# Computed maximum atomic spin moment and gap between filled and empty levels for point defects in crystals that contain nitrogen

Calculated values of maximum atomic spin moment and gap between filled and empty levels are given below for 9 point defects in crystals that contain nitrogen. All calculations were performed with rSCAN in VASP 6.6.1. All structures had previously been relaxed using PBEsol.

| crystal | crystal structure | defect | max. spin moment of an atom (μB) | gap between filled and empty levels (eV) |
|---|---|---|---|---|
| Y2AlN3 | R3 | N vacancy (next to 1 Al and 3 Y), cell of 23 atoms | 0.169 | 0.16 |
| V3Al3N8 | R3 | Sn-doped, cell of 28 atoms | 0.253 | 0.00 |
| Si2Ge3SnN8 | Pm | In-doped, cell of 28 atoms | 0.258 | 0.00 |
| AlN | wurtzite | C-doped, +0.75% biaxial strain in the (0001) plane, cell of 36 atoms | 0.312 | 0.77 |
| Ge3N4 | I-43d | N interstitial, cell of 29 atoms | 0.345 | 0.65 |
| Mg2SiGeN4 | Pc | Mg vacancy (site 1 of 2), cell of 31 atoms | 0.354 | 0.00 |
| BN | Cmc2_1 | B interstitial, +1% biaxial strain in the (11-20) plane, cell of 33 atoms | 0.408 | 0.39 |
| GaIn2N3 | P3m1 | Ga vacancy (site 1 of 2), cell of 35 atoms | 0.494 | 0.00 |
| Al2B3N5 | R3m | B vacancy (site 3 of 3), cell of 39 atoms | 0.597 | 0.44 |

In these data, the maximum atomic spin moment gives no clear indication of the gap between filled and empty levels.